The density, Fermi velocity and mean nearest-neighbour distance of 6 crystals that contain germanium were computed at the PBEsol level with VASP. The table below collects the results.

```
crystal  structure  density (g/cm³)  mean Fermi velocity (×10⁵ m/s)  mean nearest-neighbour distance (Å)
ScNbGe2       Amm2            6.751                             3.6                               2.6778
Ta2SiGe       Pmmm           12.050                             7.9                               2.6038
MoGe       WC type            9.001                             4.1                               2.5579
NbGaGeC        R3m            6.371                             4.0                               2.0899
TiNbGeC        R3m            6.831                             4.3                               2.2839
GeSnPbC       Pmm2            7.353                             6.4                               2.3515
```

The highest density was found for Ta2SiGe, at 12.050 g/cm³. The lowest density belonged to NbGaGeC, at 6.371 g/cm³. A higher density generally went together with a higher Fermi velocity. Against this tendency, the Fermi velocity of ScNbGe2 (3.6 ×10⁵ m/s) was lower than that of NbGaGeC (4.0 ×10⁵ m/s), even though its density was higher (6.751 g/cm³ against 6.371 g/cm³).